# Table of density and mean nearest-neighbour distance for crystals that contain copper

Using GPAW with MS2, density and mean nearest-neighbour distance were computed for 16 crystals that contain copper, and these values make up the table below. Only the mean atomic mass was obtained without calculation, simply from the formula.

| crystal | structure | density (g/cm³) | mean atomic mass (u) | mean nearest-neighbour distance (Å) |
|---|---|---|---|---|
| Ni2Cu3AgSn2 | R3m | 9.70 | 81.66 | 2.564 |
| VCu3Te4 | P-43m | 6.39 | 94.00 | 2.532 |
| MnCu2SnS4 | I-42m | 4.37 | 53.62 | 2.338 |
| CuBr | Pa-3 | 5.92 | 71.72 | 2.456 |
| CuPt | CsCl type | 16.35 | 129.31 | 2.574 |
| NbCu3Se4 | P-43m | 5.62 | 74.93 | 2.438 |
| Zn2Cu3Pd | P-3m1 | 9.43 | 71.30 | 2.471 |
| LiCu2Ge | Heusler | 7.00 | 51.67 | 2.516 |
| NiCu5 | C2/m | 9.37 | 62.74 | 2.495 |
| CsCu3S2 | P-3m1 | 3.95 | 64.61 | 2.406 |
| InCuSeS | Pmm2 | 5.28 | 72.35 | 2.388 |
| Zr3Cu | Cu3Au type | 7.14 | 84.30 | 3.026 |
| Cu2S | antifluorite | 6.28 | 53.05 | 2.390 |
| AlCuNF | P3m1 | 4.35 | 30.88 | 1.844 |
| CuI | zinc blende | 5.89 | 95.22 | 2.593 |
| CuAg | WC type | 9.98 | 85.71 | 2.694 |

Mean nearest-neighbour distance and density tend to move together here, a larger mean nearest-neighbour distance mostly coming with a higher density. CuI runs against this trend. Its mean nearest-neighbour distance is larger than that of Zn2Cu3Pd (2.593 Å against 2.471 Å), yet its density is lower (5.89 g/cm³ against 9.43 g/cm³). Likewise, compare Zr3Cu with Ni2Cu3AgSn2. The mean nearest-neighbour distance of Zr3Cu is larger (3.026 Å versus 2.564 Å), and still its density of 7.14 g/cm³ is lower than that of Ni2Cu3AgSn2, which is 9.70 g/cm³. For VCu3Te4 the mean nearest-neighbour distance is 2.532 Å, for CuPt it is 2.574 Å, nearly equal. Their density, however, is 6.39 g/cm³ and 16.35 g/cm³ respectively. At the top of the range stands Zr3Cu, with a mean nearest-neighbour distance of 3.026 Å. At the bottom stands AlCuNF, with 1.844 Å.